The following table gathers 15 crystals that contain iridium, together with their formation energy, c-axis phonon-limited resistivity at 300 K and density as calculated at the r2SCAN level in the unnamed code. Unlike the other columns, the mean atomic mass was not calculated but simply follows from the formula of each crystal.

```
crystal    structure  formation energy (eV/atom)  c-axis phonon-limited resistivity at 300 K (μΩ cm)  density (g/cm³)  mean atomic mass (u)
Ti5Ir3        P4/mmm                       -0.82                                              135.08             11.2                 102.0
TiIrSi         P-62m                       -1.04                                               86.80             10.3                  89.4
Al5Ir         I4/mcm                       -0.50                                               62.09              5.5                  54.5
NiIrGe        P4/nmm                       -0.14                                               57.75             13.6                 107.8
Ga4CuIr         I422                       -0.22                                               47.81              9.6                  89.1
Nb2Al3Ir    P6_3/mmc                       -0.71                                               31.24              8.2                  76.5
IrRuO4       P-42_1m                       -1.08                                               25.52              9.4                  59.5
Al2Ir          P-62m                       -0.83                                               16.82              9.4                  82.1
Al3NiPtIr       P4mm                       -0.90                                               13.29             11.0                  87.8
TaCuIr2       P4/mmm                       -0.46                                               12.85             18.2                 157.2
AlGaIr2       P4/mmm                       -0.73                                                9.20             14.7                 120.3
NbRhIr2       P4/mmm                       -0.65                                                8.33             16.4                 145.1
NbIr3       P6_3/mmc                       -0.68                                                7.09             18.8                 167.4
IrRu          P4/mmm                       -0.03                                                6.49             17.6                 146.6
RhIr            R-3m                       -0.02                                                5.89             17.6                 147.6
```

As for the c-axis phonon-limited resistivity at 300 K, the two ends of the range are marked by Ti5Ir3 with 135.08 μΩ cm and by RhIr with 5.89 μΩ cm. On the whole, the density falls as the c-axis phonon-limited resistivity at 300 K rises: where the c-axis phonon-limited resistivity at 300 K is higher, the density is usually lower. You can see an exception in Ti5Ir3 and Nb2Al3Ir: Ti5Ir3 has the higher c-axis phonon-limited resistivity at 300 K of the two, 135.08 μΩ cm compared with 31.24 μΩ cm, and still its density (11.2 g/cm³) is higher than that of Nb2Al3Ir (8.2 g/cm³).